**Values of elastic constant C13 and minimum direct gap calculated for crystals that contain oxygen**

The elastic constant C13 and minimum direct gap reported here for 7 crystals that contain oxygen are calculated values. They were obtained with the unnamed plane-wave code, using PBE+U.

\begin{tabular}{lrr}
\hline
crystal & C13 (GPa) & minimum direct gap (eV) \\
\hline
La2SnPbO6 (R-3) & 37.2 & 2.997 \\
La2ZrPbO6 (R-3) & 38.0 & 2.764 \\
Li2ZrWO6 (P4/m) & 47.1 & 2.258 \\
SrCeO3 (P3m1) & 63.8 & 2.244 \\
AlGaCu2O4 (P-3m1) & 79.2 & 2.694 \\
ScGaCu2O4 (P-3m1) & 84.3 & 2.070 \\
GaInCu2O4 (P-3m1) & 85.5 & 1.476 \\
\hline
\end{tabular}

In general, a higher elastic constant C13 is accompanied by a smaller minimum direct gap. An exception to this trend is AlGaCu2O4: its elastic constant C13 is higher than that of Li2ZrWO6 (79.2 GPa vs 47.1 GPa), yet its minimum direct gap is larger (2.694 eV vs 2.258 eV). The mean elastic constant C13 amounts to 83.0 GPa for the 3 crystals that contain copper and to 46.5 GPa for all other crystals in the table. Of the crystals listed, GaInCu2O4 has the highest elastic constant C13 (85.5 GPa) and La2SnPbO6 the lowest elastic constant C13 (37.2 GPa).